Point defects in crystals that contain arsenic: change in volume per atom and distance to the site's neighbours

We now look at 13 point defects in crystals that contain arsenic. Their change in volume per atom and distance to the site's neighbours, as given below, come from PBE calculations carried out in GPAW.

| crystal | crystal structure | defect | change in volume (%) | mean distance to neighbours (Å) |
|---|---|---|---|---|
| AlTlAsP | P3m1 | 25% Sn | 2.07 | 2.8675 |
| SrZn2As2 | P-3m1 | Te-doped, cell of 30 atoms | 2.77 | 2.8574 |
| In4As3P | Cmm2 | 16.7% Sn | 2.90 | 2.8015 |
| In2AsP | Cm | 16.7% Sn | 2.57 | 2.6671 |
| In4AsP3 | P-43m | Ge-doped, cell of 32 atoms | 0.78 | 2.6209 |
| AlInAs2 | P-4m2 | Ge-doped, +3% biaxial strain in the (001) plane, cell of 32 atoms | 0.65 | 2.6090 |
| Ga2SbAs | P-4m2 | Si-doped, cell of 32 atoms | 0.32 | 2.5479 |
| Al4AsN3 | P-43m | Si-doped, cell of 32 atoms | 1.51 | 2.5330 |
| Ga6BiAs5 | Cm | Ge-doped, cell of 36 atoms | 0.71 | 2.5238 |
| RuAs2 | Pnnm | Rh-doped, cell of 24 atoms | 0.39 | 2.5027 |
| AlAs | wurtzite | 4.17% Si | 0.04 | 2.4715 |
| AlGa2As3 | P3m1 | Fe-doped, cell of 36 atoms | -0.46 | 2.4108 |
| BAs | I-4m2 | 12.5% C, −0.8% biaxial strain in the (001) plane | -0.31 | 2.0972 |

The change in volume per atom ranges from -0.46 % for Fe-doped AlGa2As3 up to 2.90 % for In4As3P with 16.7% Sn. Crystals with a larger change in volume per atom mostly have a larger distance to the site's neighbours as well, although this is a tendency rather than a strict rule. An exception appears with In4As3P with 16.7% Sn and AlTlAsP with 25% Sn. The distance to the site's neighbours of In4As3P with 16.7% Sn is smaller (2.8015 Å, against 2.8675 Å for AlTlAsP with 25% Sn), even though In4As3P with 16.7% Sn has the larger change in volume per atom (2.90 %, against 2.07 %). The 4 crystals that contain phosphorus have a mean change in volume per atom of 2.08 %, while the others have a mean of 0.62 %.